Table of formation energy, minimum optical phonon frequency, bulk modulus and elastic constant C13 for crystals that contain tellurium

The table below lists the formation energy, minimum optical phonon frequency, bulk modulus and elastic constant C13 of 12 crystals that contain tellurium, all calculated with PBE in VASP.

| crystal | formation energy (eV/atom) | min. optical phonon at Γ (cm⁻¹) | bulk modulus (GPa) | C13 (GPa) |
|---|---|---|---|---|
| Al2TeC (R3m) | 0.0262 | 110.4 | 60.5 | 22.3 |
| CaMgTeSe (R3m) | -1.3925 | 88.2 | 46.5 | 29.0 |
| ZnHgTeS (P-4m2) | -0.3278 | 13.4 | 46.5 | 38.7 |
| CdHgTeS (P-4m2) | -0.3108 | 17.1 | 41.8 | 35.9 |
| Hg4TeSe2S (P3m1) | -0.1490 | 18.3 | 40.7 | 27.4 |
| InCuTe2 (P3m1) | -0.2228 | 26.2 | 39.9 | 21.2 |
| Mg3Te2S (I-4m2) | -1.0169 | 49.8 | 39.7 | 34.1 |
| Cd2TeSe (R3m) | -0.5236 | 32.0 | 39.5 | 26.4 |
| CaPbTe2 (P4/mmm) | -1.0268 | 31.0 | 38.3 | 10.6 |
| LiAlTe2 (R-3m) | -0.6040 | 60.7 | 36.5 | 14.5 |
| LuTlTe2 (R-3m) | -1.0045 | 37.9 | 31.8 | 21.2 |
| NaLiTe (P4/nmm) | -1.0044 | 69.8 | 23.7 | 15.2 |

- As a rule, though not a strict one, the elastic constant C13 increases along with the bulk modulus.
- Compare Al2TeC and Mg3Te2S. Al2TeC has the higher bulk modulus, 60.5 GPa against 39.7 GPa, yet the elastic constant C13 of Al2TeC, at 22.3 GPa, is lower than the 34.1 GPa of Mg3Te2S.
- The tendency also fails for InCuTe2 compared with Cd2TeSe. The bulk modulus of InCuTe2 is higher (39.9 GPa against 39.5 GPa), and yet its elastic constant C13 is lower than that of Cd2TeSe (21.2 GPa against 26.4 GPa).
- The bulk modulus is highest for Al2TeC (60.5 GPa) and lowest for NaLiTe (23.7 GPa).